**Calculated change in volume per atom and density of states near the Fermi level for point defects in crystals that contain copper**

Table of change in volume per atom and density of states near the Fermi level, calculated with PBE in the unnamed plane-wave code, covering 13 point defects in crystals that contain copper.

```
crystal      crystal structure                                                               defect  change in volume (%)  DOS within 0.4 eV of the Fermi level (states/eV per atom)
SrCu4As2                  R-3m                                                              7.14% S                 0.135                                                      0.225
Ca3ZnCu2O6                P2/m                                                              16.7% N                 9.569                                                      0.240
AlCu3Ag3Sn                  Pm                                           Pd-doped, cell of 32 atoms                 0.463                                                      0.295
Be3CuO4                   Amm2                                            N-doped, cell of 32 atoms                 0.205                                                      0.326
AlCu                   WC type                                           In-doped, cell of 36 atoms                 3.434                                                      0.328
CuAgSn                  I4/mmm                                                               10% Au                 1.376                                                      0.342
Cu2Sb                   P4/nmm  Co-doped, −1.5% biaxial strain in the (001) plane, cell of 24 atoms                −0.683                                                      0.371
Y2Ga8Cu                 P4/mmm                                           Ge-doped, cell of 33 atoms                 0.225                                                      0.376
CuAgAu3Sn3                  Pm                                                             16.7% Cd                 1.628                                                      0.406
GaCoCuAs                Pmn2_1                                           Hg-doped, cell of 32 atoms                 1.585                                                      0.450
Zr2Co6Cu6P7                 Pm                                                              14.3% C                −1.844                                                      0.530
CuO                   P4_2/mmc                                            F-doped, cell of 32 atoms                 1.199                                                      0.612
Al7Co4Cu3                 P3m1                                                             11.1% Cd                 2.199                                                      0.645
```

Al7Co4Cu3 with 11.1% Cd has the highest density of states near the Fermi level, at 0.645 states/eV per atom. SrCu4As2 with 7.14% S has the lowest, at 0.225 states/eV per atom. Sorting by change in volume per atom does not put the density of states near the Fermi level in any recognisable order. The 3 crystals that contain cobalt have a mean density of states near the Fermi level of 0.542 states/eV per atom, the others one of 0.352 states/eV per atom.